## Calculated minimum optical phonon frequency, bulk modulus and shear modulus of crystals that contain selenium

For 17 crystals that contain selenium, the minimum optical phonon frequency, bulk modulus and shear modulus were calculated with MACE-MPA-0 using MACE 0.3.16, and the results are given in the following table.

```
crystal      structure  min. optical phonon at Γ (cm⁻¹)  bulk modulus (GPa)  shear modulus (GPa)
CaIn2Se4         I-42m                               53               24.09                    7
MgZnHg2Se4        Pmm2                               13               43.74                   16
Mn2CdSe2S         Imm2                               50               43.95                   12
MgCd5Se3S3          Pm                               32               45.27                   14
MgPb6Se7          R-3m                               23               45.91                   21
VBeAg2Se4          I-4                               35               48.57                   15
Ag4TeSe5          I4/m                               50               49.14                   17
Mg4As2Se        P4/mmm                               32               50.18                   24
SrCuSeO           Cmcm                               45               53.31                   26
Cu4Te2SeS         P3m1                               32               55.54                   12
ZnBeCdSe3         P3m1                               36               55.70                   22
Ge2Sn4Se3S3       P2/m                             -101               55.73                   23
Gd2Se2S          P-6m2                              -47               60.67                   24
Cd5SeS4           Immm                               33               67.28                   30
Cu5Se2S3           R3m                               34               70.37                   19
MgMnSeS            R3m                               98               71.64                   34
NiSnSe           P2_13                               75               89.10                   38
```

The minimum optical phonon frequency ranged from -101 cm⁻¹ for Ge2Sn4Se3S3 to 98 cm⁻¹ for MgMnSeS. No clear relation between the bulk modulus and the minimum optical phonon frequency was apparent in this table. The minimum optical phonon frequency of ZnBeCdSe3 was 36 cm⁻¹ and that of Ge2Sn4Se3S3 was -101 cm⁻¹, a clear difference, while their bulk modulus was nearly equal at 55.70 GPa and 55.73 GPa. Imaginary phonon frequencies were written as negative values in the table. A structure with one or more of them was taken as not stable in this form.